Calculated ionisation energy, band gap and electron affinity for films that contain phosphorus

Listed below are 16 films that contain phosphorus together with their ionisation energy, band gap and electron affinity. The values come from PBEsol+D3(BJ) calculations performed in GPAW. All calculations start from structures relaxed with r2SCAN.

\begin{tabular}{lrrrrr}
\hline
crystal & crystal structure & film & ionisation energy (eV) & band gap (eV) & electron affinity (eV) \\
\hline
Ga6As5P(010) & Cm & 6.0 Å & 5.152 & 0.29 & 4.859 \\
AlInSbP(11-20) & R3m & 6.4 Å & 5.039 & 0.43 & 4.606 \\
Al3As2P(100) & I-4m2 & 10.0 Å & 5.311 & 0.81 & 4.496 \\
Al2GaAs2P(11-20) & P3m1 & 7.9 Å & 5.370 & 1.14 & 4.233 \\
Ga2AsP(11-20) & R3m & 9.8 Å & 5.093 & 0.87 & 4.226 \\
Al3GaIn2As3P3(010) & Cm & 18.2 Å & 5.245 & 1.07 & 4.180 \\
AlGa2As2P(010) & Cm & 7.9 Å & 5.266 & 1.11 & 4.157 \\
Al2InP3(11-20) & P3m1 & 8.0 Å & 5.522 & 1.42 & 4.103 \\
In3As2P(100) & I-4m2 & 8.5 Å & 4.993 & 0.91 & 4.085 \\
Ga5As3P2(100) & Imm2 & 7.9 Å & 5.147 & 1.07 & 4.073 \\
InBP2(11-20) & R3m & 3.6 Å & 5.224 & 1.16 & 4.059 \\
InP(11-20) & wurtzite & 8.4 Å & 5.401 & 1.45 & 3.948 \\
GaInSbP(11-20) & P3m1 & 8.4 Å & 4.894 & 0.98 & 3.916 \\
AlIn2P3(010) & Cc & 10.5 Å & 5.344 & 1.44 & 3.905 \\
Ga5As4P(100) & Imm2 & 4.0 Å & 5.251 & 1.73 & 3.522 \\
SrCaPCl(110) & P4/mmm & 6.1 Å & 3.646 & 1.15 & 2.493 \\
\hline
\end{tabular}

The electron affinities range from 2.493 eV for SrCaPCl(110) to 4.859 eV for Ga6As5P(010). A larger electron affinity usually goes with a smaller band gap in this table. Al2GaAs2P(11-20) and In3As2P(100) run counter to this tendency. Al2GaAs2P(11-20) has the larger electron affinity of the two, 4.233 eV against 4.085 eV, but a larger band gap, 1.14 eV against 0.91 eV.